# Point defects in crystals that contain cadmium: maximum atomic spin moment and gap between filled and empty levels

Each of the 7 point defects in crystals that contain cadmium in the table was calculated with r2SCAN+D3(BJ) using GPAW, and the columns give their maximum atomic spin moment and gap between filled and empty levels.

\begin{tabular}{lrrrr}
\hline
crystal & crystal structure & defect & max. spin moment of an atom (μB) & gap between filled and empty levels (eV) \\
\hline
CdSn2O3 & C2/m & N-doped, cell of 36 atoms & 0.14 & 0.45 \\
CdH2O2 & P-3m1 & Cd vacancy, cell of 29 atoms & 0.19 & 0.00 \\
Zn3CdCl8 & R-3m & Cl vacancy (next to 1 Cd and 2 Zn), cell of 23 atoms & 0.22 & 0.39 \\
Cd2I3Cl & R-3m & Cd vacancy (next to 2 Cl and 4 I), cell of 23 atoms & 0.25 & 0.00 \\
ZnCdH4O4 & P2/m & H vacancy (site 2 of 2), cell of 29 atoms & 0.31 & 0.13 \\
CdI2 & P3m1 & 16.7\% Se & 0.31 & 0.16 \\
ZnCd2Cl6 & P-3m1 & 25\% Ga & 0.37 & 0.19 \\
\hline
\end{tabular}

The gap between filled and empty levels does not follow the maximum atomic spin moment in any recognisable way here.